Calculations with PBE, carried out in VASP 6.6.1, provided the density and volume per atom of the 9 crystals of three elements given in the table. The mean atomic mass is given for reference and is derived from the chemical formula alone. The volumes obtained with PBE are, as a rule, slightly larger than the measured ones, which makes the densities slightly too low.

| crystal | structure | density (g/cm³) | volume per atom (Å³) | mean atomic mass (u) |
|---|---|---|---|---|
| Li4CF | P4/mmm | 1.5 | 10.62 | 9.79 |
| AlB2As3 | Cmmm | 4.7 | 16.13 | 45.56 |
| LaYN2 | P-3m1 | 6.3 | 16.79 | 63.96 |
| Sc2GeSe | P4mm | 4.8 | 21.09 | 60.38 |
| MgSn2O3 | P6/mmm | 4.0 | 21.32 | 51.62 |
| Ti2PTe2 | P-3m1 | 5.5 | 23.23 | 76.38 |
| Zn2CdSe3 | P1 | 5.2 | 25.65 | 80.01 |
| LaLuAs2 | P4/mmm | 7.2 | 26.62 | 115.93 |
| TiSnTe3 | P4/mmm | 4.5 | 40.38 | 109.88 |

With 7.2 g/cm³, LaLuAs2 has the highest density of all crystals in the table, whereas the density of Li4CF is lowest, at 1.5 g/cm³. Where the density is higher, the mean atomic mass is mostly higher too. Counter to this tendency, the mean atomic mass of LaYN2 (63.96 u) is lower than that of TiSnTe3 (109.88 u), even though the density of LaYN2 is higher (6.3 g/cm³ vs 4.5 g/cm³). More room is taken up per atom in TiSnTe3 than in LaYN2, at 40.38 Å³ and 16.79 Å³ respectively. For this reason TiSnTe3 is the less dense of the two, although its atoms are heavier.